Listed below are 10 crystals of space group I4mm together with their longitudinal speed of sound, elastic constant C33 and formation energy. These quantities were computed with PBE, and the calculations were run in VASP.

```
crystal,longitudinal speed of sound (km/s),C33 (GPa),formation energy (eV/atom)
ScAlGaN3,8.9,334.9,-0.958
YSc2In2N5,7.1,256.0,-0.924
La4BiSb,3.4,101.0,-0.833
HfTaNbC3,6.9,634.7,-0.765
Al3NiRu,6.7,256.9,-0.611
YInAg,3.6,93.6,-0.294
AlCoCu,6.0,183.3,-0.209
SrZnSi3,5.2,127.3,-0.164
WSiGe,6.1,415.3,-0.100
CoNiCu,5.6,230.9,0.063
```

The values of the longitudinal speed of sound span the interval between 3.4 km/s, found for La4BiSb, and 8.9 km/s, found for ScAlGaN3. Crystals with a higher longitudinal speed of sound generally have a higher elastic constant C33 as well, although the relation is not strict. A counterexample is provided by YSc2In2N5 and WSiGe. With a longitudinal speed of sound of 7.1 km/s, YSc2In2N5 exceeds the 6.1 km/s of WSiGe in this respect, yet its elastic constant C33 is lower: 256.0 GPa, as opposed to 415.3 GPa for WSiGe. For AlCoCu the longitudinal speed of sound is 6.0 km/s and for WSiGe it is 6.1 km/s, almost the same value, while the elastic constant C33 amounts to 183.3 GPa for the former and 415.3 GPa for the latter. The 3 crystals that contain aluminium have a mean longitudinal speed of sound of 7.2 km/s, while the remaining crystals have a mean of 5.4 km/s.